A table of volume per atom and density for crystals that contain nitrogen

The table below lists volume per atom and density for 13 crystals that contain nitrogen. All values were calculated with PBEsol in Quantum ESPRESSO.

```
crystal,volume per atom (Å³),density (g/cm³)
ZrWN2O2 (Pc),10.9,8.54
Tc2N3F3 (C2),12.2,5.00
TaNbVCN2 (Pm),10.7,9.45
TaVN2 (Imm2),9.6,11.27
Zr5TiN6 (Pmmm),11.4,7.13
Zr3Hf2N5 (C2/m),11.6,10.01
Y3Sc2InN6 (Cm),13.0,5.93
ZrTiN (Pmn2_1),13.9,6.10
Zr3HfRu2N6 (P-3m1),11.5,8.91
GaB2SbN2 (Cm),14.8,4.52
Zr5HfC3N3 (Cm),12.2,8.09
Cr2N (P-31m),9.3,6.99
Zr3Ge3N8 (R3),12.5,5.73
```

The volume per atom ranges from 9.3 Å³ for Cr2N to 14.8 Å³ for GaB2SbN2. As a general tendency, the density is lower in crystals whose volume per atom is larger. Zr3Hf2N5 and Cr2N go against this trend: Zr3Hf2N5 has the larger volume per atom of the two (11.6 Å³ against 9.3 Å³), yet its density is higher (10.01 g/cm³ against 6.99 g/cm³). The higher density of Zr3Hf2N5 compared with Cr2N follows from its mean atomic mass of 70 u against 39 u, which outweighs its larger volume per atom.